For each of 11 films that contain copper, the table gives the net spin moment per atom, mean nearest-neighbour distance and work function as calculated with PBEsol in VASP.

| crystal | crystal structure | film | net moment per atom (μB) | mean nearest-neighbour distance (Å) | work function (eV) |
|---|---|---|---|---|---|
| CoCuSn2(10-10) | P-3m1 | 3.4 Å | 0.2 | 2.5044 | 4.52 |
| CoCu2(001) | I4/mmm | 16.5 Å | 0.5 | 2.4518 | 4.73 |
| Al2CoNiCu2(10-10) | – | 7 Å, Co at the surface | 0.2 | 2.4143 | 4.88 |
| CoNiCu(110) | Imm2 | 10.1 Å | 0.8 | 2.4142 | 5.11 |
| NiCu(10-10) | R-3m | 5.0 Å | 0.2 | 2.4039 | 4.82 |
| CoCu(100) | C2/m | 16.2 Å | 0.8 | 2.3999 | 4.97 |
| CoNi2Cu2(110) | I4/mmm | 6.9 Å | 0.6 | 2.3885 | 4.81 |
| Co3CuAg2(11-20) | – | 8 Å, Cu at the surface | 0.8 | 2.3667 | 4.50 |
| Co2Cu(11-20) | CdI2 type | 6.2 Å | 1.1 | 2.3549 | 4.54 |
| Co3Cu2Si4(110) | – | 11 Å, Cu at the surface | 0.1 | 2.2544 | 4.71 |
| MgZn2CuO4(010) | – | 11 Å, Cu at the surface | 0.1 | 1.9132 | 6.04 |

Of the crystals listed, MgZn2CuO4(010) has the largest work function (6.04 eV) and Co3CuAg2(11-20) the smallest work function (4.50 eV). No clear pattern links the work function to the net spin moment per atom in these data. Although their work functions are almost equal, at 4.52 eV and 4.50 eV, CoCuSn2(10-10) and Co3CuAg2(11-20) differ clearly in net spin moment per atom: 0.2 μB against 0.8 μB.